Overview of Fermi velocity and volume per atom in crystals that contain oxygen

This table collects 7 crystals that contain oxygen. Their Fermi velocity and volume per atom were calculated with SIESTA at the vdW-DF-C09 level. The mean atomic mass column needs no calculation of its own, since the formula fixes it.

```
crystal,structure,mean Fermi velocity (×10⁵ m/s),mean atomic mass (u),volume per atom (Å³)
VBrClO,Imm2,1.4,45.57,18.84
CoPdSeO,R3m,1.8,65.08,13.94
CrCdO2,P4/mmm,2.5,49.10,11.88
CdCuO2,P4/mmm,5.9,51.99,11.42
CuO,wurtzite,2.5,39.77,11.10
CoPtO2,R-3m,5.6,71.50,10.18
LiVO2,R-3m,2.8,22.47,8.28
```

On the whole, Fermi velocity and volume per atom move in opposite directions here: a higher Fermi velocity usually comes with a smaller volume per atom. The trend does not hold for CdCuO2 and LiVO2. CdCuO2 has a higher Fermi velocity than LiVO2 (5.9 ×10⁵ m/s and 2.8 ×10⁵ m/s). Its volume per atom of 11.42 Å³ is still larger than the 8.28 Å³ of LiVO2. The Fermi velocity spans from 1.4 ×10⁵ m/s for VBrClO up to 5.9 ×10⁵ m/s for CdCuO2.